Crystals of space group R3m: elastic constant C11, elastic constant C12, minimum optical phonon frequency and volume per atom

Table 1 lists the elastic constant C11, elastic constant C12, minimum optical phonon frequency and volume per atom of 16 crystals of space group R3m, calculated at the MACE-MPA-0 level with MACE 0.3.16.

```
crystal       C11 (GPa)  C12 (GPa)  min. optical phonon at Γ (cm⁻¹)  volume per atom (Å³)
In5Au2Sb7            69         35                               11                 34.23
GePb5C4             106         49                               23                 21.01
Zn3Cd2Te3Se2         70         31                               24                 29.87
LiAgO                87         40                               32                 12.51
MgAlGaSe4            68         31                               36                 24.59
Al2Ga3SbAs4         113         44                               38                 24.60
GaIn4P5             113         48                               41                 25.61
SnSb7                65         27                               44                 32.26
NaAgBrCl             32         25                               46                 24.77
Si9Sn               138         51                               55                 21.84
Al2AsP              152         64                               96                 21.93
TiBiO3              180         79                               98                 13.12
TaNbMnMo3           316        165                              101                 15.87
B4As2PN             135        279                              104                 11.52
TaNb3B3C            529        163                              116                 12.02
GaBP2               144         54                              118                 15.84
```

There is a clear tendency for the elastic constant C11 to be higher in crystals whose minimum optical phonon frequency is higher. One departure from this trend involves NaAgBrCl and GePb5C4: although the minimum optical phonon frequency of NaAgBrCl is higher (46 cm⁻¹ versus 23 cm⁻¹), its elastic constant C11, 32 GPa, is lower than that of GePb5C4, 106 GPa. A mean minimum optical phonon frequency of 113 cm⁻¹ is found for the 3 crystals that contain boron, and one of 50 cm⁻¹ for all others. TaNb3B3C and GaBP2 have nearly the same minimum optical phonon frequency (116 cm⁻¹ and 118 cm⁻¹) but clearly different elastic constants C11 (529 GPa and 144 GPa).